This table lists the defect formation energy and gap between filled and empty levels of 10 point defects in crystals that contain sulfur, as calculated with PBE+D3(BJ) in Quantum ESPRESSO 7.5.

| crystal | crystal structure | defect | defect formation energy (eV) | gap between filled and empty levels (eV) |
|---|---|---|---|---|
| SbSI | Pnma | Li interstitial, cell of 25 atoms | -0.71 | 0.000 |
| Bi2Sb2Se3S3 | R3m | Sb-on-S antisite (site 2 of 3), cell of 30 atoms | 1.09 | 0.000 |
| Ga3InSe3S | P3m1 | In interstitial, cell of 33 atoms | 1.70 | 0.000 |
| Ga4SeS3 | P3m1 | Ga interstitial, cell of 33 atoms | 1.74 | 0.000 |
| SnS2 | CdI2 type | Li interstitial, −1.2% biaxial strain in the (0001) plane, cell of 28 atoms | -1.68 | 0.000 |
| Sb2S3 | C2/m | S-on-Sb antisite (3-fold site), cell of 30 atoms | 2.06 | 0.191 |
| AlPS4 | P222 | Al vacancy (site 1 of 2), cell of 23 atoms | 4.18 | 0.312 |
| Sn2Se3S | P3m1 | Se-on-Sn antisite (next to 6 Se), cell of 24 atoms | 1.52 | 0.589 |
| SnSeS | P3m1 | Se-on-Sn antisite (next to 6 Se), cell of 36 atoms | 1.43 | 0.635 |
| GaInS2 | R3m | Ga-on-In antisite, cell of 28 atoms | -0.42 | 0.975 |

For this set of crystals, gap between filled and empty levels and defect formation energy vary without any clear connection.